### Table of Fermi velocity and volume per atom for crystals of two elements

I have now computed Fermi velocity and volume per atom for 17 crystals of two elements with HSE06, running VASP 6.6.1, and the results are collected in the following table. The mean atomic mass in the table is not a calculated result. It follows directly from the formula of each crystal.

```
crystal             mean Fermi velocity (×10⁵ m/s)  mean atomic mass (u)  volume per atom (Å³)
CdO (CsCl type)                                1.4                  64.2                  12.1
ZrS (NiAs type)                                5.7                  61.6                  17.4
TiPt (CsCl type)                               5.4                 121.5                  15.7
NbSi2 (I4/mmm)                                 8.9                  49.7                  14.5
NbPt (CsCl type)                               5.8                 144.0                  16.7
SnTe (CsCl type)                               8.5                 123.2                  28.8
ZnTe (rock salt)                               6.5                  96.5                  23.6
PdTe (zinc blende)                             9.3                 117.0                  26.5
HfBe2 (P6/mmm)                                 7.0                  65.5                  13.0
MgB2 (P6/mmm)                                 10.4                  15.3                   9.5
AuPt (CsCl type)                               6.8                 196.0                  16.4
TaGe (zinc blende)                             5.7                 126.8                  24.6
Al3W (I4/mmm)                                  5.8                  66.2                  14.9
GaRu (CsCl type)                               8.2                  85.4                  13.4
HgTe (NiAs type)                               7.5                 164.1                  28.6
Pd3Sn (Fm-3m)                                 11.1                 109.5                  16.1
InSb (R-3m)                                   11.7                 118.3                  27.9
```

InSb comes out with the highest Fermi velocity in the table, 11.7 ×10⁵ m/s, while the lowest Fermi velocity, 1.4 ×10⁵ m/s, belongs to CdO. I see no clear relation between Fermi velocity and volume per atom in this table. TaGe and Al3W have nearly the same Fermi velocity (5.7 ×10⁵ m/s and 5.8 ×10⁵ m/s), yet their volume per atom differs clearly, at 24.6 Å³ against 14.9 Å³.